Each row of the table is one of 10 point defects in crystals that contain hafnium, and the columns give the distance to the site's neighbours, gap between filled and empty levels and change in volume per atom. These values were obtained by calculation with r2SCAN in VASP.

<table>
<tr><th>crystal</th><th>crystal structure</th><th>defect</th><th>mean distance to neighbours (Å)</th><th>gap between filled and empty levels (eV)</th><th>change in volume (%)</th></tr>
<tr><td>Zr3HfO8</td><td>Pmm2</td><td>V-doped, cell of 24 atoms</td><td>1.855</td><td>0.7</td><td>-0.894</td></tr>
<tr><td>ZrHf3O8</td><td>I-42m</td><td>Cu-doped, cell of 24 atoms</td><td>1.942</td><td>0.3</td><td>-0.471</td></tr>
<tr><td>HfTi3O8</td><td>P2</td><td>Nb-doped, cell of 24 atoms</td><td>2.018</td><td>0.0</td><td>1.888</td></tr>
<tr><td>HfTiAl4O10</td><td>Amm2</td><td>5% N</td><td>2.105</td><td>0.8</td><td>0.369</td></tr>
<tr><td>ZrHfO4</td><td>I4_1/a</td><td>6.25% N</td><td>2.133</td><td>1.9</td><td>1.390</td></tr>
<tr><td>BaHf2SnO6</td><td>Pmm2</td><td>8.33% F</td><td>2.219</td><td>0.0</td><td>1.488</td></tr>
<tr><td>HfO2</td><td>P2_1/c</td><td>6.25% N</td><td>2.229</td><td>1.2</td><td>0.868</td></tr>
<tr><td>HfSiO4</td><td>I4_1/amd</td><td>Pb-doped, cell of 36 atoms</td><td>2.251</td><td>2.3</td><td>1.384</td></tr>
<tr><td>Hf3N4</td><td>I-43d</td><td>Ge-doped, cell of 28 atoms</td><td>2.549</td><td>0.0</td><td>5.215</td></tr>
<tr><td>BaHfN2</td><td>P4/nmm</td><td>Ge-doped, cell of 32 atoms</td><td>2.559</td><td>0.0</td><td>4.413</td></tr>
</table>

Start by finding the ends of the range. Ge-doped BaHfN2 has the largest distance to the site's neighbours in the table, 2.559 Å, and V-doped Zr3HfO8 has the smallest distance to the site's neighbours, 1.855 Å. In this table, change in volume per atom and distance to the site's neighbours tend to move in the same direction, with a larger change in volume per atom in most cases pairing with a larger distance to the site's neighbours. Not every pair follows this rule. Nb-doped HfTi3O8 has a larger change in volume per atom than HfO2 with 6.25% N (1.888 % against 0.868 %), yet its distance to the site's neighbours is smaller: 2.018 Å against 2.229 Å. Judging by change in volume per atom alone, you might expect the trend to hold for BaHf2SnO6 with 8.33% F and Pb-doped HfSiO4, since BaHf2SnO6 with 8.33% F has the larger change in volume per atom (1.488 % against 1.384 %). It does not hold here either: the distance to the site's neighbours of BaHf2SnO6 with 8.33% F, 2.219 Å, is smaller than the 2.251 Å found for Pb-doped HfSiO4. The 3 crystals that contain zirconium have a mean distance to the site's neighbours of 1.977 Å. For the others the mean is 2.276 Å.